**Calculated formation energy, mean nearest-neighbour distance and longitudinal speed of sound of crystals of space group Pmm2**

The formation energy, mean nearest-neighbour distance and longitudinal speed of sound of 10 crystals of space group Pmm2 were obtained from PBE calculations performed with GPAW and are collected in the table.

| crystal | formation energy (eV/atom) | mean nearest-neighbour distance (Å) | longitudinal speed of sound (km/s) |
|---|---|---|---|
| CaCdAsI | -0.7733 | 2.780 | 2.6 |
| CdHgSeS | -0.4222 | 2.610 | 3.3 |
| Zn2Cd2Te2SeS | -0.5395 | 2.553 | 3.7 |
| AlInSbP | -0.2287 | 2.547 | 4.6 |
| MgCdSeS | -0.9875 | 2.532 | 4.3 |
| AlInAsP | -0.3872 | 2.476 | 5.2 |
| Al4SbAsP2 | -0.4383 | 2.454 | 6.1 |
| Ga4As3P | -0.3567 | 2.452 | 5.1 |
| Al4As3P | -0.5175 | 2.438 | 6.2 |
| SrZrTiPbO6 | -2.7854 | 2.066 | 5.0 |

- The longitudinal speed of sound ranges from 2.6 km/s for CaCdAsI to 6.2 km/s for Al4As3P.
- The mean nearest-neighbour distance and the longitudinal speed of sound are found to change in opposite directions in most cases.
- Al4SbAsP2 goes against this: its mean nearest-neighbour distance is larger than that of SrZrTiPbO6 (2.454 Å against 2.066 Å), yet its longitudinal speed of sound is higher (6.1 km/s against 5.0 km/s).
- For the 4 entries that contain cadmium, the longitudinal speed of sound averages 3.5 km/s. The remaining entries average 5.4 km/s.